**Results for crystals of space group P2_1/c: minimum direct gap and density**

This table lists the minimum direct gap and density of 14 crystals of space group P2_1/c. All values were calculated with PBEsol in the unnamed code.

\begin{tabular}{lrr}
\hline
crystal & minimum direct gap (eV) & density (g/cm³) \\
\hline
Ca2SiO4 & 4.805 & 3.067 \\
RbSeCF3 & 3.681 & 2.962 \\
K6Si2O7 & 3.675 & 2.646 \\
LaScAl2O6 & 3.483 & 4.532 \\
ZrSnO4 & 2.611 & 6.075 \\
TiO2 & 2.313 & 4.635 \\
LiAgF4 & 1.634 & 3.945 \\
V2O5 & 1.527 & 3.101 \\
TiSnPb2O6 & 1.526 & 8.842 \\
CuP2 & 0.796 & 4.454 \\
AgSb2 & 0.559 & 6.772 \\
ZrSe2 & 0.531 & 6.078 \\
FeSbTe & 0.456 & 8.553 \\
Sb2O5 & 0.436 & 6.645 \\
\hline
\end{tabular}

Of all crystals here, Ca2SiO4 has the largest minimum direct gap: 4.805 eV. Sb2O5 has the smallest minimum direct gap: 0.436 eV. In most cases a larger minimum direct gap goes with a lower density. Take LaScAl2O6 and V2O5. The minimum direct gap of LaScAl2O6 is larger, 3.483 eV against 1.527 eV. But its density is higher, 4.532 g/cm³ against 3.101 g/cm³.